A table of crystals that contain nitrogen with their Young's modulus, bulk modulus and Poisson's ratio

We list below the Young's modulus, bulk modulus and Poisson's ratio of 12 crystals that contain nitrogen. None of these numbers is measured: all come from MACE-MPA-0 calculations run in MACE.

```json
[
  {"crystal": "HfTiMoN3", "structure": "Pm", "Young's modulus (GPa)": 266, "bulk modulus (GPa)": 242.12, "Poisson's ratio": 0.32},
  {"crystal": "GaAlN2", "structure": "R-3m", "Young's modulus (GPa)": 325, "bulk modulus (GPa)": 221.71, "Poisson's ratio": 0.26},
  {"crystal": "TiMoCN", "structure": "Pm", "Young's modulus (GPa)": 310, "bulk modulus (GPa)": 240.50, "Poisson's ratio": 0.29},
  {"crystal": "NbV4N5", "structure": "R-3m", "Young's modulus (GPa)": 264, "bulk modulus (GPa)": 273.14, "Poisson's ratio": 0.34},
  {"crystal": "Ta5V3N8", "structure": "Amm2", "Young's modulus (GPa)": 410, "bulk modulus (GPa)": 296.94, "Poisson's ratio": 0.27},
  {"crystal": "AlIn3N4", "structure": "R-3m", "Young's modulus (GPa)": 253, "bulk modulus (GPa)": 190.15, "Poisson's ratio": 0.28},
  {"crystal": "YScInN3", "structure": "I4mm", "Young's modulus (GPa)": 231, "bulk modulus (GPa)": 145.03, "Poisson's ratio": 0.23},
  {"crystal": "Ta4BrN", "structure": "P4mm", "Young's modulus (GPa)": 65, "bulk modulus (GPa)": 81.34, "Poisson's ratio": 0.37},
  {"crystal": "Y2Sc5N7", "structure": "C2/m", "Young's modulus (GPa)": 344, "bulk modulus (GPa)": 183.32, "Poisson's ratio": 0.19},
  {"crystal": "Hf2Ti2CN3", "structure": "Pmm2", "Young's modulus (GPa)": 418, "bulk modulus (GPa)": 273.75, "Poisson's ratio": 0.25},
  {"crystal": "Ca3AsN", "structure": "Pm-3m", "Young's modulus (GPa)": 112, "bulk modulus (GPa)": 64.48, "Poisson's ratio": 0.21},
  {"crystal": "ScAlB2N4", "structure": "P1", "Young's modulus (GPa)": 131, "bulk modulus (GPa)": 128.88, "Poisson's ratio": 0.33}
]
```

Of all the crystals in the table, Ta5V3N8 has the highest bulk modulus, 296.94 GPa, and Ca3AsN the lowest, 64.48 GPa. In most of the table, the bulk modulus grows with the Young's modulus, so that a higher Young's modulus tends to come with a higher bulk modulus.

Y2Sc5N7 and NbV4N5 go against this. Although Y2Sc5N7 has the higher Young's modulus of the two (344 GPa and 264 GPa), its bulk modulus of 183.32 GPa is lower than the 273.14 GPa of NbV4N5. Splitting the table in two, we find a mean bulk modulus of 252.12 GPa for the 3 crystals that contain titanium and of 176.11 GPa for the rest.